Below are the lattice parameter a and net spin moment per atom of 9 crystals of space group Immm that contain germanium. Each value was computed with PBE+U in VASP.

| crystal | a (Å) | net moment per atom (μB) |
|---|---|---|
| Gd3Ag4Ge4 | 4.388 | 0.000 |
| GdPtGe2 | 4.399 | 0.004 |
| GdRuSiGe | 4.088 | 0.014 |
| Gd3Fe4Ge4 | 4.261 | 1.207 |
| Gd4Sc5Ag5Ge8 | 4.177 | 1.390 |
| EuCoGe2 | 4.338 | 1.740 |
| EuPtGe2 | 4.545 | 1.764 |
| EuPdGe2 | 4.549 | 1.773 |
| Eu3Pd4Si2Ge2 | 4.303 | 1.949 |

No crystal in the table exceeds the lattice parameter a of EuPdGe2, which is 4.549 Å, and none falls below that of GdRuSiGe, which is 4.088 Å. The table shows no clear relation between net spin moment per atom and lattice parameter a. The mean lattice parameter a is 4.263 Å for the 5 crystals that contain gadolinium and 4.434 Å for all others.